**Calculated change in volume per atom, distance to the site's neighbours and substitution energy of cadmium-doped crystals**

For 13 cadmium-doped crystals, the table gives the change in volume per atom, distance to the site's neighbours and substitution energy obtained from PET-MAD-S 1.6 calculations in UPET.

| crystal | crystal structure | defect | change in volume (%) | mean distance to neighbours (Å) | substitution energy (eV) |
|---|---|---|---|---|---|
| ZnAl4Ni | I422 | Cd-doped, cell of 24 atoms | 2.908 | 2.6342 | 1.476 |
| AlP | zinc blende | Cd-doped, cell of 32 atoms | 1.492 | 2.5204 | 1.694 |
| YCu | CsCl type | Cd-doped, cell of 32 atoms | 1.446 | 3.1066 | -0.142 |
| LaAlNi4 | P-6m2 | Cd-doped, cell of 36 atoms | 1.150 | 2.5704 | 1.411 |
| GaAlSb2 | R3m | Cd-doped, cell of 28 atoms | 1.090 | 2.7749 | 0.446 |
| Sc2AlSi2 | P4/mbm | Cd-doped, cell of 30 atoms | 1.036 | 2.6657 | 0.528 |
| Al4AsP3 | Amm2 | Cd-doped, −1.2% biaxial strain in the (001) plane, cell of 32 atoms | 1.001 | 2.5192 | 1.564 |
| AlGa3SbAs3 | Pm | Cd-doped, cell of 32 atoms | 0.999 | 2.6199 | 1.016 |
| Mg3Ag13 | P4mm | Cd-doped, cell of 32 atoms | 0.624 | 2.9498 | -0.024 |
| CaHgBi | half-Heusler | Cd-doped, cell of 24 atoms | 0.326 | 3.1190 | 0.119 |
| In7Pd3 | Im-3m | Cd-doped, cell of 40 atoms | -0.149 | 2.8210 | 0.194 |
| GaInTe2 | R-3m | Cd-doped, cell of 52 atoms | -0.290 | 3.0382 | -0.083 |
| Ca2Mg3In | R-3m | Cd-doped, cell of 24 atoms | -1.086 | 3.0421 | -0.386 |

Where the substitution energy is higher, the distance to the site's neighbours is usually smaller. With a substitution energy of 0.119 eV, Cd-doped CaHgBi exceeds Cd-doped GaInTe2 (-0.083 eV) in this respect, yet the distance to the site's neighbours of Cd-doped CaHgBi, 3.1190 Å, is larger than that of Cd-doped GaInTe2, 3.0382 Å. The largest distance to the site's neighbours in the table belongs to Cd-doped CaHgBi (3.1190 Å), the smallest to Cd-doped Al4AsP3 (2.5192 Å).

The defects are neutral, and their energies are for atoms exchanged with the pure elements.